# Table of formation energy, density of states near the Fermi level and Fermi velocity for crystals of space group Cm

We look at 8 crystals of space group Cm in this table. The formation energy, density of states near the Fermi level and Fermi velocity were calculated with PBE, using VASP 6.6.1. The column for mean atomic mass needs no calculation. The formula gives it directly.

| crystal | mean atomic mass (u) | formation energy (eV/atom) | DOS within 0.2 eV of the Fermi level (states/eV per atom) | mean Fermi velocity (×10⁵ m/s) |
|---|---|---|---|---|
| CoNiPd2 | 82.6 | 0.041 | 1.24 | 2.51 |
| NiCuAgPd | 84.1 | 0.096 | 0.92 | 2.79 |
| Ni2PI | 68.8 | -0.214 | 0.67 | 3.62 |
| ZnNiAgPd | 84.6 | -0.080 | 0.62 | 4.32 |
| GaNiAgPd | 85.7 | -0.153 | 0.50 | 5.18 |
| InAlSb2 | 96.3 | 0.044 | 0.44 | 8.25 |
| AlInSbN | 69.4 | 0.300 | 0.30 | 5.07 |
| Ga3Sn | 82.0 | 0.044 | 0.29 | 9.61 |

Of all crystals here, Ga3Sn has the highest Fermi velocity: 9.61 ×10⁵ m/s. CoNiPd2 has the lowest Fermi velocity: 2.51 ×10⁵ m/s. In most cases a higher Fermi velocity goes with a lower density of states near the Fermi level.

GaNiAgPd and AlInSbN break the pattern. GaNiAgPd has the higher Fermi velocity, at 5.18 ×10⁵ m/s against 5.07 ×10⁵ m/s. Its density of states near the Fermi level, 0.50 states/eV per atom, is higher than the 0.30 states/eV per atom of AlInSbN. The 5 crystals that contain nickel have a mean Fermi velocity of 3.68 ×10⁵ m/s. For the others the mean is 7.64 ×10⁵ m/s.